### Minimum direct gap, electron affinity, mean nearest-neighbour distance and ionisation energy of films that contain sodium

Ran 10 films that contain sodium in GPAW with PBE. The table lists the resulting minimum direct gap, electron affinity, mean nearest-neighbour distance and ionisation energy.

| crystal | crystal structure | film | minimum direct gap (eV) | electron affinity (eV) | mean nearest-neighbour distance (Å) | ionisation energy (eV) |
|---|---|---|---|---|---|---|
| Na2PtC2(11-20) | P-3m1 | 4.5 Å | 0.86 | 2.137 | 1.8912 | 3.0 |
| CsNa2BO3(100) | Pmmn | 14.7 Å | 2.13 | 2.042 | 1.8972 | 4.1 |
| NaYF4(11-20) | R-3m | 5.9 Å | 5.96 | 2.108 | 2.1949 | 8.1 |
| Na6PbO5(100) | I4mm | 11.7 Å | 0.23 | 3.452 | 2.2229 | 3.6 |
| NaF(001) | rock salt | 4.7 Å | 5.50 | 1.287 | 2.3362 | 6.8 |
| NaGaSe2(101) | I4/mcm | 4.9 Å | 1.98 | 2.543 | 2.5932 | 4.5 |
| Na3Ag2Cl5(100) | C2/m | 17.2 Å | 2.36 | 4.272 | 2.6906 | 6.6 |
| NaZnSb(100) | P4/nmm | 4.5 Å | 0.48 | 3.050 | 2.7947 | 3.4 |
| Na5I2Cl3(100) | C2/m | 18.4 Å | 3.57 | 3.009 | 2.8254 | 6.6 |
| RbNaICl(110) | P4mm | 6.5 Å | 4.06 | 1.856 | 2.9203 | 5.9 |

For mean nearest-neighbour distance, RbNaICl(110) is at the top with 2.9203 Å and Na2PtC2(11-20) at the bottom with 1.8912 Å. Checked mean nearest-neighbour distance against ionisation energy. No clear relation in this set.